Below you'll find the surface energy and density of states near the Fermi level of 15 films with (001) faces. Everything was calculated in CP2K 2026.2 at the PBE level.

| crystal | crystal structure | film | surface energy (J/m²) | DOS within 0.2 eV of the Fermi level (states/eV per atom) |
|---|---|---|---|---|
| WO2(001) | rutile | 4.1 Å | 1.748 | 0.3 |
| PtSi(001) | Pnma | 8.9 Å | 1.536 | 0.4 |
| NiSi(001) | P2_13 | 6.8 Å | 0.896 | 0.4 |
| Al3Ni2Cu2(001) | C2/m | 11.7 Å | 1.742 | 0.4 |
| HfTi4N5(001) | Immm | 22.9 Å | 2.607 | 0.4 |
| PtGe(001) | Pnma | 6.1 Å | 1.025 | 0.4 |
| RhRuO4(001) | P2_1/c | 10.3 Å | 1.307 | 0.5 |
| Ga4Ni3(001) | C2/m | 13.9 Å | 1.083 | 0.5 |
| Co3NiSi4(001) | P2_1 | 8.9 Å | 1.411 | 0.5 |
| PdWSi(001) | Pnma | 7.5 Å | 1.720 | 0.5 |
| Al4Ni3(001) | C2/m | 9.1 Å | 1.433 | 0.6 |
| AlNi(001) | Pmmn | 10.2 Å | 1.258 | 0.6 |
| CoPtSi2(001) | P2_1 | 9.4 Å | 1.153 | 0.6 |
| Zr2HfN3(001) | Immm | 4.9 Å | 2.604 | 0.7 |
| TiB(001) | Pnma | 4.6 Å | 3.022 | 1.0 |

Of all the crystals listed, TiB(001) comes out with the highest surface energy, 3.022 J/m², while NiSi(001) has the lowest, 0.896 J/m². If you try to line up density of states near the Fermi level against surface energy here, no pattern really shows up. Averaged over the 6 crystals that contain nickel, surface energy comes to 1.304 J/m². For all the others it's 1.858 J/m².